### Table of densities of states near the Fermi level for crystals of space group P3m1

Here you find calculated densities of states near the Fermi level for 12 crystals of space group P3m1. The method is PBEsol+D3(BJ), and the program is GPAW. Before these calculations, the structures were relaxed with a different method, PBE+D3(BJ). The mean atomic mass is not a calculated result. It follows from the formula.

| crystal | DOS within 0.2 eV of the Fermi level (states/eV per atom) | mean atomic mass (u) |
|---|---|---|
| InB3P2N2 | 0.286 | 30 |
| GaCuSb2S5 | 0.178 | 60 |
| Ga2Ag2Se3S | 0.401 | 78 |
| AuAsPF | 0.599 | 80 |
| GaCuTeSe | 0.531 | 85 |
| GaCuSb2Se5 | 0.203 | 86 |
| Sn2TeSe2S | 0.218 | 93 |
| AuSbPCl | 0.365 | 96 |
| Ga2Au2Se3S | 0.344 | 100 |
| SnTeSe | 0.511 | 108 |
| AuBiNF | 0.444 | 110 |
| GaCuSb2Te5 | 0.292 | 113 |

GaCuSb2S5 has the lowest density of states near the Fermi level of all entries. AuAsPF has the highest density of states near the Fermi level. In this table, density of states near the Fermi level and mean atomic mass show no clear relation. Take the 4 crystals that contain antimony. On average, their density of states near the Fermi level is 0.260 states/eV per atom. The other crystals average 0.417 states/eV per atom.